**Table of films with (100) faces with maximum atomic spin moment and surface energy**

Here are 13 films with (100) faces with their maximum atomic spin moment and surface energy. These values come from PBE calculations run in SIESTA.

| crystal | crystal structure | film | max. spin moment of an atom (μB) | surface energy (J/m²) |
|---|---|---|---|---|
| IrSnO4(100) | Cmmm | 6.6 Å | 0.297 | 1.3 |
| TiTaO4(100) | I-4m2 | 7.9 Å | 0.557 | 0.7 |
| Ni3Pd(100) | Pmmn | 4.2 Å | 0.766 | 1.9 |
| TiVO4(100) | I-4m2 | 5.7 Å | 0.836 | 0.5 |
| NiPd(100) | C2/m | 8.7 Å | 0.879 | 1.7 |
| AlCo2Ni(100) | I4/mmm | 5.3 Å | 1.440 | 2.5 |
| CoCu2(100) | I4/mmm | 4.9 Å | 1.828 | 2.2 |
| Fe2CoNi3(100) | C2 | 8.1 Å | 2.870 | 2.3 |
| FeNi2(100) | I4/mmm | 3.8 Å | 3.095 | 2.7 |
| FeNi3(100) | I4/mmm | 3.5 Å | 3.139 | 2.7 |
| LuMnCoSi2(100) | I-4m2 | 7.7 Å | 3.434 | 2.1 |
| CaMn2Pb2(100) | I4/mmm | 9.0 Å | 4.138 | 0.8 |
| LiMnAsO4(100) | I-4 | 10.0 Å | 4.547 | 0.6 |

Sorting by maximum atomic spin moment doesn't put the surface energy values in any recognisable order for this table. Of all the entries, IrSnO4(100) has the smallest maximum atomic spin moment (0.297 μB), while LiMnAsO4(100) has the largest (4.547 μB). If you take the 3 entries that contain manganese, their maximum atomic spin moment averages 4.040 μB. For the others the average is 1.571 μB.